Below, 11 crystals that contain aluminium are listed together with their transverse speed of sound and volume per atom. All values were obtained from calculations with r2SCAN in VASP 6.6.1.

| crystal | transverse speed of sound (km/s) | volume per atom (Å³) |
|---|---|---|
| YSc2AlN4 (R-3m) | 5.3 | 11.43 |
| Al4PN3 (P-43m) | 5.7 | 12.57 |
| V2Al (I4/mmm) | 4.4 | 14.03 |
| AlIn3N4 (P3m1) | 3.2 | 14.30 |
| Al4SbAs3 (Pmm2) | 3.3 | 24.40 |
| Al2InAs3 (Imm2) | 3.0 | 24.54 |
| AlCuHg2Se4 (I-4) | 1.8 | 25.27 |
| Al2GaCd3As3Se3 (Cm) | 2.4 | 25.44 |
| AlGaSbAs (Pm) | 2.9 | 25.99 |
| Al3GaSb4 (P-43m) | 2.7 | 29.39 |
| Cs2AlGaS4 (C2) | 1.6 | 31.36 |

In most cases, the volume per atom is smaller where the transverse speed of sound is higher. An exception is formed by AlGaSbAs and AlCuHg2Se4: AlGaSbAs has the higher transverse speed of sound (2.9 km/s against 1.8 km/s), yet its volume per atom is larger (25.99 Å³ against 25.27 Å³).